## Table of defect formation energy and maximum shift of a host atom for lithium interstitials

Each row gives the defect formation energy and maximum shift of a host atom of one of 8 lithium interstitials, as calculated with MACE-MPA-0 in MACE 0.3.16.

```
crystal     crystal structure                                                                      defect  defect formation energy (eV)  max. shift of a host atom (Å)
Na2LiRh3O6               C2/m                                           Li interstitial, cell of 37 atoms                           0.2                            1.1
MgO                    I4/mmm  Li interstitial, −1.2% biaxial strain in the (001) plane, cell of 33 atoms                           3.1                            0.3
Si11Ge                     C2                                           Li interstitial, cell of 37 atoms                           0.2                            0.1
ZrHf2GeO8                P2/m                                           Li interstitial, cell of 25 atoms                          -1.2                            0.3
SiGe3Sn2N8               C2/m                                           Li interstitial, cell of 29 atoms                           0.9                            0.3
MgZnO2                     Cm                                           Li interstitial, cell of 37 atoms                           0.2                            0.2
RuTe2                    Pa-3                                           Li interstitial, cell of 25 atoms                           1.3                            0.2
Li                        bcc                                           Li interstitial, cell of 33 atoms                           0.7                            1.2
```

Knowing the maximum shift of a host atom of a crystal in this table says little about its defect formation energy. All defects here are neutral. Energies are given for atom exchange with the pure elements.